### Crystals of space group P6_3/mcm that contain tin: formation energies

For 7 crystals of space group P6_3/mcm that contain tin I calculated the formation energies with PBEsol, using Quantum ESPRESSO, and collected the results below. Mean atomic mass comes from the formula alone, not from the calculations.

| crystal | mean atomic mass (u) | formation energy (eV/atom) |
|---|---|---|
| Ta3SnS6 | 85 | -1.12 |
| La5Sn3Cl | 121 | -1.09 |
| La5Sn3I | 131 | -0.94 |
| Sc5Sn3 | 73 | -0.75 |
| Zr5Sn3 | 102 | -0.64 |
| Ti5Sn3 | 74 | -0.42 |
| Ta3SnTe6 | 143 | -0.29 |

Mean atomic mass and formation energy don't follow each other in any obvious way here.